Crystals that contain selenium: volume per atom and longitudinal speed of sound

Using PBEsol as implemented in the unnamed plane-wave code, we obtain the volume per atom and longitudinal speed of sound of 15 crystals that contain selenium, shown in the table.

```json
[
  {"crystal": "Ti2FeSe2S2 (C2/m)", "volume per atom (Å³)": 15.586, "longitudinal speed of sound (km/s)": 6.3},
  {"crystal": "Ru2TeSe3 (P2_1)", "volume per atom (Å³)": 18.378, "longitudinal speed of sound (km/s)": 5.7},
  {"crystal": "AlGaCu2SeS3 (P1)", "volume per atom (Å³)": 18.906, "longitudinal speed of sound (km/s)": 5.5},
  {"crystal": "Y2Cu2SeSO2 (Imma)", "volume per atom (Å³)": 15.249, "longitudinal speed of sound (km/s)": 5.0},
  {"crystal": "Mg2AlCuSe4 (I-42m)", "volume per atom (Å³)": 23.615, "longitudinal speed of sound (km/s)": 4.6},
  {"crystal": "La4Se3S (Pm-3m)", "volume per atom (Å³)": 26.590, "longitudinal speed of sound (km/s)": 4.5},
  {"crystal": "Pd3Se2 (R32)", "volume per atom (Å³)": 18.331, "longitudinal speed of sound (km/s)": 4.2},
  {"crystal": "ZnCu2PbSe2S2 (Fmm2)", "volume per atom (Å³)": 21.726, "longitudinal speed of sound (km/s)": 4.0},
  {"crystal": "ZnGaAgSe3 (Cm)", "volume per atom (Å³)": 23.666, "longitudinal speed of sound (km/s)": 4.0},
  {"crystal": "GaCd2AgSe2S2 (Fmm2)", "volume per atom (Å³)": 24.407, "longitudinal speed of sound (km/s)": 4.0},
  {"crystal": "ZnCdSe2 (P3m1)", "volume per atom (Å³)": 25.148, "longitudinal speed of sound (km/s)": 3.9},
  {"crystal": "Zn2HgTe2Se (P3m1)", "volume per atom (Å³)": 28.131, "longitudinal speed of sound (km/s)": 3.4},
  {"crystal": "Cd4HgTe4Se (Imm2)", "volume per atom (Å³)": 32.991, "longitudinal speed of sound (km/s)": 3.1},
  {"crystal": "HgSe (wurtzite)", "volume per atom (Å³)": 28.864, "longitudinal speed of sound (km/s)": 2.9},
  {"crystal": "Bi2Se3 (P-3m1)", "volume per atom (Å³)": 29.125, "longitudinal speed of sound (km/s)": 2.4}
]
```

The data show a broad trend in which the volume per atom is smaller where the longitudinal speed of sound is higher. Compared with ZnCu2PbSe2S2, La4Se3S has a higher longitudinal speed of sound (4.5 km/s against 4.0 km/s) but a larger volume per atom (26.590 Å³ against 21.726 Å³), contrary to the trend. Ru2TeSe3 also departs from the trend. It has the higher longitudinal speed of sound (5.7 km/s against 5.0 km/s for Y2Cu2SeSO2), yet its volume per atom is larger (18.378 Å³ against 15.249 Å³).